**Calculated values of elastic constants C11 for crystals with the cubic perovskite structure that contain oxygen**

The following table collects the calculated elastic constants C11 of 8 crystals with the cubic perovskite structure that contain oxygen. The calculations were carried out in GPAW at the PBE level. Mean atomic masses are included for reference. They are fixed by the formula and are not calculated quantities.

```
crystal	C11 (GPa)	mean atomic mass (u)
MoPbO3	292.12	70
SrGeO3	289.51	42
SnPbO3	264.98	75
SrTiO3	315.50	37
HfSnO3	327.33	69
SnSiO3	279.96	39
SrNbO3	345.42	46
MgSnO3	299.64	38
```

The elastic constant C11 ranges from 264.98 GPa for SnPbO3 to 345.42 GPa for SrNbO3. The elastic constant C11 gives no reliable indication of the mean atomic mass in this set. A similar elastic constant C11 does not imply a similar mean atomic mass. For MoPbO3 and SrGeO3 the elastic constant C11 is 292.12 GPa and 289.51 GPa, while the mean atomic mass is 70 u and 42 u.